### Table of densities of states near the Fermi level for crystals of two elements

We calculate the densities of states near the Fermi level of 7 crystals of two elements. We use WC and run the calculations in GPAW with local orbitals. The table below shows the results. We take the structures as relaxed with r2SCAN. The column of mean atomic mass needs no calculation. The formula determines it.

\begin{tabular}{lrr}
\hline
crystal & mean atomic mass (u) & DOS within 0.2 eV of the Fermi level (states/eV per atom) \\
\hline
PdF2 (rutile) & 48.1 & 0.85 \\
TaRu3 (Cu3Au type) & 121.0 & 1.13 \\
CaGe2 (rutile) & 61.8 & 0.31 \\
HgO (CsCl type) & 108.3 & 0.53 \\
ZnO (CsCl type) & 40.7 & 0.28 \\
CaSi2 (rutile) & 32.1 & 0.29 \\
CdO (CsCl type) & 64.2 & 0.33 \\
\hline
\end{tabular}

ZnO shows the lowest density of states near the Fermi level, 0.28 states/eV per atom. TaRu3 shows the highest, 1.13 states/eV per atom. Crystals with a higher density of states near the Fermi level mostly have a higher mean atomic mass as well. An exception is PdF2 against CdO. Its density of states near the Fermi level is higher (0.85 states/eV per atom against 0.33 states/eV per atom), yet its mean atomic mass is lower (48.1 u against 64.2 u). The series ZnO 0.28 states/eV per atom, CdO 0.33 states/eV per atom, HgO 0.53 states/eV per atom changes one element down a group. The density of states near the Fermi level grows at every step.